The table below lists the density, mean nearest-neighbour distance and formation energy of 19 crystals of space group Pmm2, calculated with PBE in VASP. The column of mean atomic masses is derived from the formulas and is independent of the calculations.

```json
[
  {"crystal": "BaNaLi4Si2", "mean atomic mass (u)": 31, "density (g/cm³)": 2.22, "mean nearest-neighbour distance (Å)": 2.8012, "formation energy (eV/atom)": -0.165},
  {"crystal": "Sn2Pb2TeSeS2", "mean atomic mass (u)": 115, "density (g/cm³)": 6.37, "mean nearest-neighbour distance (Å)": 2.8978, "formation energy (eV/atom)": -0.409},
  {"crystal": "CoNiAsP", "mean atomic mass (u)": 56, "density (g/cm³)": 7.03, "mean nearest-neighbour distance (Å)": 2.3411, "formation energy (eV/atom)": -0.344},
  {"crystal": "SiGe3O8", "mean atomic mass (u)": 31, "density (g/cm³)": 5.56, "mean nearest-neighbour distance (Å)": 1.8477, "formation energy (eV/atom)": -1.842},
  {"crystal": "Ni4PtSi2Ge", "mean atomic mass (u)": 70, "density (g/cm³)": 9.26, "mean nearest-neighbour distance (Å)": 2.3777, "formation energy (eV/atom)": -0.297},
  {"crystal": "Pt4PbBi2Sb", "mean atomic mass (u)": 191, "density (g/cm³)": 13.78, "mean nearest-neighbour distance (Å)": 2.8124, "formation energy (eV/atom)": -0.296},
  {"crystal": "FeAg3", "mean atomic mass (u)": 95, "density (g/cm³)": 9.53, "mean nearest-neighbour distance (Å)": 2.7873, "formation energy (eV/atom)": 0.291},
  {"crystal": "Zr3Ti4MoSi8", "mean atomic mass (u)": 49, "density (g/cm³)": 5.04, "mean nearest-neighbour distance (Å)": 2.6115, "formation energy (eV/atom)": -0.455},
  {"crystal": "ZrHf2Nb", "mean atomic mass (u)": 135, "density (g/cm³)": 10.44, "mean nearest-neighbour distance (Å)": 2.9964, "formation energy (eV/atom)": 0.115},
  {"crystal": "TaNbP2", "mean atomic mass (u)": 84, "density (g/cm³)": 8.73, "mean nearest-neighbour distance (Å)": 2.5419, "formation energy (eV/atom)": -0.985},
  {"crystal": "YHf2Ta", "mean atomic mass (u)": 157, "density (g/cm³)": 11.28, "mean nearest-neighbour distance (Å)": 3.0658, "formation energy (eV/atom)": 0.221},
  {"crystal": "NbFePb2O6", "mean atomic mass (u)": 66, "density (g/cm³)": 7.44, "mean nearest-neighbour distance (Å)": 1.9937, "formation energy (eV/atom)": -1.732},
  {"crystal": "LuSc6AlN8", "mean atomic mass (u)": 36, "density (g/cm³)": 5.30, "mean nearest-neighbour distance (Å)": 2.2227, "formation energy (eV/atom)": -1.765},
  {"crystal": "NiPdGe2", "mean atomic mass (u)": 78, "density (g/cm³)": 8.67, "mean nearest-neighbour distance (Å)": 2.4748, "formation energy (eV/atom)": -0.268},
  {"crystal": "Al3GaAs2P2", "mean atomic mass (u)": 45, "density (g/cm³)": 3.39, "mean nearest-neighbour distance (Å)": 2.4177, "formation energy (eV/atom)": -0.506},
  {"crystal": "RbCd3HgAs3", "mean atomic mass (u)": 106, "density (g/cm³)": 6.25, "mean nearest-neighbour distance (Å)": 2.8936, "formation energy (eV/atom)": -0.171},
  {"crystal": "GeSb2Te2Se2", "mean atomic mass (u)": 104, "density (g/cm³)": 5.61, "mean nearest-neighbour distance (Å)": 2.7553, "formation energy (eV/atom)": -0.073},
  {"crystal": "Cu3Ag3Sn2", "mean atomic mass (u)": 94, "density (g/cm³)": 9.10, "mean nearest-neighbour distance (Å)": 2.7990, "formation energy (eV/atom)": 0.057},
  {"crystal": "In4CuAg3", "mean atomic mass (u)": 106, "density (g/cm³)": 8.25, "mean nearest-neighbour distance (Å)": 2.8451, "formation energy (eV/atom)": 0.050}
]
```

The density ranges from 2.22 g/cm³ for BaNaLi4Si2 to 13.78 g/cm³ for Pt4PbBi2Sb. The density and the mean atomic mass move largely in step, and a higher mean atomic mass is found mostly among the crystals whose density is higher. Compare Ni4PtSi2Ge with Sn2Pb2TeSeS2. The former has the higher density, 9.26 g/cm³ against 6.37 g/cm³, but its mean atomic mass is lower, 70 u against 115 u. The atoms of Sn2Pb2TeSeS2 are heavier than those of Ni4PtSi2Ge, yet Sn2Pb2TeSeS2 is less dense. The explanation is the volume per atom, which is 30.056 Å³ for Sn2Pb2TeSeS2 and only 12.527 Å³ for Ni4PtSi2Ge. Separating out the 4 crystals that contain silicon gives a mean density of 5.52 g/cm³ for that group and 8.08 g/cm³ for the remainder. With a density of 5.56 g/cm³ for SiGe3O8 and 5.61 g/cm³ for GeSb2Te2Se2, the two are close in this respect, whereas the mean atomic mass is 31 u for SiGe3O8 and 104 u for GeSb2Te2Se2.